## Calculated surface energy and mean nearest-neighbour distance for films that contain nickel

Each row of the table is one of 12 films that contain nickel. The columns hold surface energy and mean nearest-neighbour distance, and these were computed in SevenNet with SevenNet-l3i5.

```
crystal         crystal structure    film  surface energy (J/m²)  mean nearest-neighbour distance (Å)
CoNiSi4(110)             I4_1/amd   3.8 Å                  1.472                                2.270
FeNi2Pt(11-20)              P-6m2   3.9 Å                  1.864                                2.302
NiPtGe2(010)               P2_1/m   5.5 Å                  0.959                                2.388
NiIrGe2(100)               Pmn2_1   7.3 Å                  1.204                                2.414
NiRuGe2(010)               Pmn2_1  17.0 Å                  1.638                                2.417
NiCu(10-10)                  R-3m   5.7 Å                  1.811                                2.435
Ni3Te2(010)                P2_1/m   5.6 Å                  0.519                                2.436
CoNi(110)                  P4/mmm   8.6 Å                  2.599                                2.437
Ni3Cu(100)                 I4/mmm   5.3 Å                  1.832                                2.444
MnNi(110)                  P4/mmm   6.2 Å                  1.486                                2.472
NiRu(101)                  P4/mmm  10.5 Å                  1.902                                2.542
Ni3Sn(0001)              P6_3/mmc   4.3 Å                  1.212                                2.544
```

For the mean nearest-neighbour distance, the two ends of the range are Ni3Sn(0001) and CoNiSi4(110). Ni3Sn(0001) sits at the top with 2.544 Å, and CoNiSi4(110) sits at the bottom with 2.270 Å. Put the mean nearest-neighbour distance column next to the surface energy column and no pattern appears. In this set there is no clear link between them. Ni3Te2(010) has a mean nearest-neighbour distance of 2.436 Å and Ni3Cu(100) one of 2.444 Å, so the two are nearly equal in this respect. Their surface energy tells a different story: 0.519 J/m² for Ni3Te2(010), 1.832 J/m² for Ni3Cu(100).